### Data brief: volume per atom and formation energy of crystals of space group P2/m

For each of 14 crystals of space group P2/m, the table gives the volume per atom and formation energy as calculated with PET-OMAD-S in UPET.

| crystal | volume per atom (Å³) | formation energy (eV/atom) |
|---|---|---|
| Sn6Te5Se | 30.2 | -0.316 |
| Si5Pb | 22.6 | 0.193 |
| Zn3Ga3Pt4 | 16.0 | -0.534 |
| TaW6Mo | 15.9 | -0.028 |
| NbW3Si8 | 13.6 | -0.476 |
| TaW3Si8 | 13.6 | -0.453 |
| VW3Si8 | 13.2 | -0.475 |
| Cu5Pt | 12.1 | -0.073 |
| Hf5Nb3N8 | 11.1 | -1.674 |
| Sc4Ga3InN8 | 10.9 | -1.018 |
| TiNbC2 | 10.5 | -0.822 |
| Sc2AlGaN4 | 10.0 | -1.388 |
| TiMo2N3 | 9.7 | -0.829 |
| ZrTi7N8 | 9.6 | -1.942 |

Where the volume per atom is larger, the formation energy is mostly higher too. Compare Zn3Ga3Pt4 with Cu5Pt: the volume per atom is 16.0 Å³ against 12.1 Å³, so larger for Zn3Ga3Pt4, while the formation energy of Zn3Ga3Pt4 is lower, -0.534 eV/atom against -0.073 eV/atom. Values of volume per atom range from 9.6 Å³ for ZrTi7N8 to 30.2 Å³ for Sn6Te5Se.